### Computed values: density of states near the Fermi level and volume per atom of crystals that contain tungsten

Calculations with r2SCAN in VASP gave the density of states near the Fermi level and volume per atom of 10 crystals that contain tungsten. These values are collected in the table. Unlike the other columns, the mean atomic mass is fixed by the formula. It was not calculated.

```json
[
  {"crystal": "ReWO6", "structure": "P4/mmm", "DOS within 0.2 eV of the Fermi level (states/eV per atom)": 0.16, "volume per atom (Å³)": 13.573, "mean atomic mass (u)": 58},
  {"crystal": "WC", "structure": "wurtzite", "DOS within 0.2 eV of the Fermi level (states/eV per atom)": 0.23, "volume per atom (Å³)": 12.527, "mean atomic mass (u)": 98},
  {"crystal": "ZrHf2WC4", "structure": "C2/m", "DOS within 0.2 eV of the Fermi level (states/eV per atom)": 0.28, "volume per atom (Å³)": 11.922, "mean atomic mass (u)": 85},
  {"crystal": "HfWMo2N4", "structure": "C2/m", "DOS within 0.2 eV of the Fermi level (states/eV per atom)": 0.32, "volume per atom (Å³)": 10.480, "mean atomic mass (u)": 76},
  {"crystal": "AlPtW6", "structure": "Pm-3", "DOS within 0.2 eV of the Fermi level (states/eV per atom)": 0.38, "volume per atom (Å³)": 15.350, "mean atomic mass (u)": 166},
  {"crystal": "W5Mo3", "structure": "P2", "DOS within 0.2 eV of the Fermi level (states/eV per atom)": 0.45, "volume per atom (Å³)": 15.873, "mean atomic mass (u)": 151},
  {"crystal": "Al5RuW2", "structure": "P4/mmm", "DOS within 0.2 eV of the Fermi level (states/eV per atom)": 0.52, "volume per atom (Å³)": 14.773, "mean atomic mass (u)": 75},
  {"crystal": "AlW2C", "structure": "P6_3/mmc", "DOS within 0.2 eV of the Fermi level (states/eV per atom)": 0.61, "volume per atom (Å³)": 13.181, "mean atomic mass (u)": 102},
  {"crystal": "NbPtIrW5", "structure": "Pmm2", "DOS within 0.2 eV of the Fermi level (states/eV per atom)": 0.95, "volume per atom (Å³)": 15.909, "mean atomic mass (u)": 175},
  {"crystal": "MgW2", "structure": "cubic Laves", "DOS within 0.2 eV of the Fermi level (states/eV per atom)": 0.95, "volume per atom (Å³)": 18.040, "mean atomic mass (u)": 131}
]
```

In volume per atom, MgW2 leads the table with 18.040 Å³. HfWMo2N4 comes last with 10.480 Å³. Where the volume per atom is larger, the density of states near the Fermi level is mostly higher too. ReWO6 and HfWMo2N4 break the tendency. With 13.573 Å³, the volume per atom of ReWO6 is larger than the 10.480 Å³ of HfWMo2N4. Its density of states near the Fermi level, 0.16 states/eV per atom, is lower than the 0.32 states/eV per atom of HfWMo2N4.